## Computed minimum direct gap and electron affinity for films that contain gallium

Here we collect minimum direct gap and electron affinity of 11 films that contain gallium, each value calculated with PBE+D3(BJ) using GPAW. We take structures that were relaxed beforehand with PBEsol, not with the method of these calculations.

| crystal | crystal structure | film | minimum direct gap (eV) | electron affinity (eV) |
|---|---|---|---|---|
| Li3AlGa2O6(010) | C2/m | 4.3 Å | 2.05 | 3.2 |
| GaInAsN(11-20) | P3m1 | 3.7 Å | 2.06 | 3.2 |
| GaAlN2(11-20) | P3m1 | 6.3 Å | 2.33 | 3.5 |
| GaCuSe2(110) | I-42d | 4.0 Å | 1.94 | 3.6 |
| AlGaSbP(11-20) | P3m1 | 4.1 Å | 1.70 | 3.8 |
| GaSb(110) | zinc blende | 4.3 Å | 1.30 | 3.9 |
| Al3GaO6(11-20) | R-3 | 4.8 Å | 2.99 | 4.0 |
| Ga2PN(11-20) | P3m1 | 7.0 Å | 1.16 | 4.1 |
| GaIn2AsN2(11-20) | P3m1 | 5.4 Å | 0.53 | 4.5 |
| AlGa2P2N(11-20) | P3m1 | 5.5 Å | 0.67 | 4.7 |
| AlGa2BAs4(11-20) | P3m1 | 5.8 Å | 0.33 | 4.8 |

Among these crystals, Al3GaO6(11-20) shows the largest minimum direct gap (2.99 eV), while AlGa2BAs4(11-20) shows the smallest (0.33 eV). The minimum direct gap and the electron affinity tend to move in opposite directions: a larger minimum direct gap usually comes with a smaller electron affinity. Not every pair follows the pattern. For Al3GaO6(11-20) and Li3AlGa2O6(010), the minimum direct gaps are 2.99 eV and 2.05 eV, so Al3GaO6(11-20) has the larger minimum direct gap, yet the electron affinities are 4.0 eV and 3.2 eV, and the electron affinity of Al3GaO6(11-20) is the larger one.